Young's modulus and transverse speed of sound of crystals that contain nitrogen

Listed below are 20 crystals that contain nitrogen together with their Young's modulus and transverse speed of sound, as obtained from calculations with GFN1-xTB in tblite 0.8.0.

| crystal | Young's modulus (GPa) | transverse speed of sound (km/s) |
|---|---|---|
| TiGa3N4 (Pm-3m) | 187.8 | 3.412 |
| HfTi3C2N2 (Pmm2) | 305.3 | 3.921 |
| Ga2In2AsN3 (Pm) | 75.0 | 2.172 |
| HfSi4GeN8 (R3m) | 342.1 | 4.902 |
| B2PN (P3m1) | 412.7 | 7.519 |
| HfTi3C2N2 (Pmmm) | 307.9 | 3.970 |
| Al3Ga3As5N (Pmm2) | 74.5 | 2.501 |
| B5P3N2 (R3m) | 367.5 | 7.029 |
| B6As2PN3 (P31m) | 345.2 | 5.774 |
| B4PN3 (Cm) | 552.3 | 8.489 |
| Si5SnN8 (F-43m) | 325.0 | 5.321 |
| ZrSi4GeN8 (Pm) | 129.5 | 3.559 |
| ZrSi5N8 (F-43m) | 257.3 | 4.835 |
| B3AsPN (Cm) | 291.9 | 5.324 |
| Al4AsP2N (Pm) | 82.0 | 3.346 |
| HfSi4GeN8 (F-43m) | 265.8 | 4.281 |
| Ti2VCN2 (C2) | 311.1 | 4.515 |
| Al4In4P7N (Cm) | 76.3 | 2.816 |
| AlGa7As6N2 (R3) | 85.2 | 2.472 |
| B3P2N (Imm2) | 399.4 | 7.413 |

The highest Young's modulus in the table belongs to B4PN3 (552.3 GPa), whereas the lowest Young's modulus is found for Al3Ga3As5N (74.5 GPa). As a rule, though not without exceptions, a higher transverse speed of sound is accompanied by a higher Young's modulus. The trend does not hold for all pairs. The transverse speed of sound of ZrSi5N8 is higher than that of HfTi3C2N2 (Pmm2) (4.835 km/s against 3.921 km/s), but its Young's modulus is lower (257.3 GPa against 305.3 GPa). Taken as a group, the 4 crystals that contain aluminium have a mean Young's modulus of 79.5 GPa, against 304.7 GPa for the rest of the table.